A table of outward shift of the neighbours and maximum gap near the Fermi level for point defects in crystals that contain aluminium

The table below collects the outward shift of the neighbours and maximum gap near the Fermi level of 13 point defects in crystals that contain aluminium, all of them calculated with PBEsol in VASP 6.6.1.

```json
[
  {"crystal": "Al3Ga2InP6", "crystal structure": "Cm", "defect": "Al vacancy (site 3 of 3), cell of 35 atoms", "mean outward shift of neighbours (Å)": -0.7, "max. gap near the Fermi level (eV)": 0.46},
  {"crystal": "Al2Ga2As3P", "crystal structure": "Cm", "defect": "Al vacancy (next to 4 As), cell of 31 atoms", "mean outward shift of neighbours (Å)": -0.3, "max. gap near the Fermi level (eV)": 0.75},
  {"crystal": "Al6GaAs6P", "crystal structure": "Cm", "defect": "Al vacancy (site 6 of 6), cell of 27 atoms", "mean outward shift of neighbours (Å)": -0.2, "max. gap near the Fermi level (eV)": 1.07},
  {"crystal": "AlGaIn2O6", "crystal structure": "Cm", "defect": "Ga-on-In antisite (site 1 of 2), cell of 30 atoms", "mean outward shift of neighbours (Å)": -0.1, "max. gap near the Fermi level (eV)": 1.93},
  {"crystal": "Al2AsP", "crystal structure": "P-4m2", "defect": "P vacancy (site 1 of 2), cell of 23 atoms", "mean outward shift of neighbours (Å)": -0.1, "max. gap near the Fermi level (eV)": 0.65},
  {"crystal": "AlSb", "crystal structure": "wurtzite", "defect": "Al-on-Sb antisite, +0.8% biaxial strain in the (0001) plane, cell of 36 atoms", "mean outward shift of neighbours (Å)": -0.1, "max. gap near the Fermi level (eV)": 0.59},
  {"crystal": "LaAlO3", "crystal structure": "R-3c", "defect": "Al-on-La antisite, cell of 40 atoms", "mean outward shift of neighbours (Å)": -0.1, "max. gap near the Fermi level (eV)": 4.34},
  {"crystal": "AlGaO3", "crystal structure": "Cm", "defect": "O vacancy (site 6 of 6), cell of 29 atoms", "mean outward shift of neighbours (Å)": -0.1, "max. gap near the Fermi level (eV)": 2.75},
  {"crystal": "AlB5As6", "crystal structure": "Pm", "defect": "B vacancy (site 4 of 5), cell of 23 atoms", "mean outward shift of neighbours (Å)": 0.0, "max. gap near the Fermi level (eV)": 0.38},
  {"crystal": "AlIn3SbAs3", "crystal structure": "R3m", "defect": "As-on-In antisite, cell of 32 atoms", "mean outward shift of neighbours (Å)": 0.0, "max. gap near the Fermi level (eV)": 0.24},
  {"crystal": "AlInCu2O4", "crystal structure": "R-3m", "defect": "Cu vacancy, cell of 31 atoms", "mean outward shift of neighbours (Å)": 0.1, "max. gap near the Fermi level (eV)": 1.09},
  {"crystal": "Al3As2P", "crystal structure": "I-4m2", "defect": "As-on-Al antisite (next to 4 As), cell of 54 atoms", "mean outward shift of neighbours (Å)": 0.1, "max. gap near the Fermi level (eV)": 0.23},
  {"crystal": "Ba2TaAlO6", "crystal structure": "P4/mmm", "defect": "Al vacancy, cell of 39 atoms", "mean outward shift of neighbours (Å)": 0.2, "max. gap near the Fermi level (eV)": 1.05}
]
```

No clear connection between the outward shift of the neighbours and the maximum gap near the Fermi level can be made out in this table.